Table entries give the band gaps for 10 crystals of space group I-4. These values come from LDA calculations carried out in GPAW. The geometries used here come from an earlier relaxation with PBE. Mean atomic masses are taken from the formula of each crystal.

```
crystal,band gap (eV),mean atomic mass (u)
AlIn4P5,0.7,64.11
SrCaZrHfO6,3.8,49.34
AlIn4As5,0.0,86.09
HfSi4GeN8,2.3,33.97
InAgMo2O8,0.8,45.22
Si5GeN8,3.4,23.22
ZrHfSi2O8,4.2,37.82
SiGe5N8,1.9,35.95
AlIn4Sb5,0.0,109.51
AlGaCu2Se4,0.3,67.46
```

In general, the band gap falls as the mean atomic mass rises, though not in every case. SrCaZrHfO6 and SiGe5N8 run against this tendency. SrCaZrHfO6 has the higher mean atomic mass (49.34 u against 35.95 u), yet its band gap is larger (3.8 eV against 1.9 eV).

ZrHfSi2O8 and HfSi4GeN8 form a second exception. ZrHfSi2O8 has the higher mean atomic mass of the two, at 37.82 u against 33.97 u. Its band gap, however, is larger than that of HfSi4GeN8, at 4.2 eV against 2.3 eV. Among the 4 entries that contain aluminium, the mean band gap is 0.2 eV. Among the other entries, it is 2.7 eV.